Computed density, mean nearest-neighbour distance and maximum atomic spin moment for crystals of space group C2/m

Here are the density, mean nearest-neighbour distance and maximum atomic spin moment I calculated for 15 crystals of space group C2/m, using PBE as implemented in VASP 6.6.1. The mean atomic mass in the table is not a result of the calculations but follows directly from the formula.

```
crystal      mean atomic mass (u)  density (g/cm³)  mean nearest-neighbour distance (Å)  max. spin moment of an atom (μB)
Fe2CoNi3Pt2                 92.11            12.19                               2.5839                              2.93
Zn13Fe                      64.70             7.34                               2.5767                              0.83
Mn4CdO8                     35.40             4.69                               1.9620                              3.66
Fe3Ni2                      56.98             8.26                               2.4371                              2.60
Ba2RuSnO6                   59.04             6.83                               2.1928                              1.37
MnFe2CoNi8                  57.93             8.61                               2.4893                              3.19
Li2NbMn3O8                  28.54             4.29                               1.9272                              3.53
Cu2As2O7                    35.36             4.40                               1.7536                              0.58
CoNiPd2O4                   49.31             7.61                               1.9406                              0.71
GdGaO3                      54.99             6.84                               2.0373                              6.77
VCr2Te4                     95.05             6.43                               2.7476                              3.27
FeO                         35.92             5.89                               1.9890                              3.22
TiNbV2O8                    30.89             4.76                               1.9641                              1.34
FeCo2Pt3                   126.49            15.35                               2.6601                              3.03
FeNi6                       58.29             8.80                               2.4873                              2.72
```

The mean atomic mass and the density broadly go together here, so that a higher mean atomic mass usually comes with a higher density. Not every pair fits, though. VCr2Te4 has a mean atomic mass of 95.05 u and Fe3Ni2 one of 56.98 u, so VCr2Te4 is the one with the higher mean atomic mass, and still its density of 6.43 g/cm³ is lower than the 8.26 g/cm³ of Fe3Ni2. VCr2Te4 has the heavier atoms, yet it is less dense than Fe3Ni2. This follows from its larger volume per atom, 24.5 Å³ against 11.5 Å³, since density is simply mean atomic mass over volume per atom.